### Distance to the site's neighbours and change in volume per atom of point defects in crystals that contain silicon

The distance to the site's neighbours and change in volume per atom of 10 point defects in crystals that contain silicon were calculated with PBEsol, using Quantum ESPRESSO, and are collected in the table.

```
crystal,crystal structure,defect,mean distance to neighbours (Å),change in volume (%)
SiO2,rutile,6.25% F,1.97,4.5
TiSiO4,Cmmm,6.25% F,2.04,1.0
Si,diamond,1.85% Al,2.41,0.6
Mn3Fe3Si2,P-6m2,25% Ga,2.52,1.9
CoSi,R3,"6.25% Fe, +1.6% biaxial strain in the (111) plane",2.53,-0.1
SiGe,Amm2,"25% Sb, +1.5% biaxial strain in the (10-10) plane",2.61,4.4
Co2Ni2WSi7,R3m,14.3% Ga,2.61,1.0
Ta3WSi2,C2,25% As,2.62,1.1
TiTaSi4,P2/c,25% Zr,2.72,2.1
CaSi,Cmcm,"Sc-doped, cell of 32 atoms",3.37,-1.8
```

- The change in volume per atom of SiO2 with 6.25% F, 4.5 %, is the largest change in volume per atom in the set. At the other end lies Sc-doped CaSi, with -1.8 %.
- Sorting the crystals by distance to the site's neighbours does not produce any clear ordering in change in volume per atom.
- For SiGe with 25% Sb and Ta3WSi2 with 25% As, the distance to the site's neighbours is almost the same (2.61 Å versus 2.62 Å), whereas the change in volume per atom differs distinctly (4.4 % versus 1.1 %).